### Volume per atom and density of crystals of space group P3m1 that contain nitrogen

Listed below are volume per atom and density of 12 crystals of space group P3m1 that contain nitrogen. All values were calculated with r2SCAN using VASP.

| crystal | volume per atom (Å³) | density (g/cm³) |
|---|---|---|
| Al5BP2N4 | 12.1 | 3.015 |
| Ga6PN5 | 12.7 | 5.665 |
| TiCoN2 | 9.8 | 5.735 |
| GaB2N3 | 7.7 | 4.814 |
| YSc3Al2N6 | 10.9 | 4.593 |
| GaIn5As3N3 | 17.0 | 7.405 |
| HfTiNbN3 | 10.6 | 9.409 |
| HfAl2WN4 | 9.8 | 9.990 |
| InFeAsN | 16.1 | 6.707 |
| Al3In3Sb4N2 | 25.2 | 5.172 |
| Ga8P3N5 | 14.4 | 5.189 |
| HfNb2CN2 | 11.2 | 9.980 |

Of all entries, Al3In3Sb4N2 has the largest volume per atom (25.2 Å³) and GaB2N3 the smallest (7.7 Å³). No clear link between density and volume per atom appears here. The density is obtained by dividing the mean atomic mass (u) by the volume per atom (Å³) and multiplying by 1.6605 to get g/cm³. With density 5.172 g/cm³ for Al3In3Sb4N2 and 5.189 g/cm³ for Ga8P3N5, the two are close, yet their volumes per atom differ clearly: 25.2 Å³ against 14.4 Å³.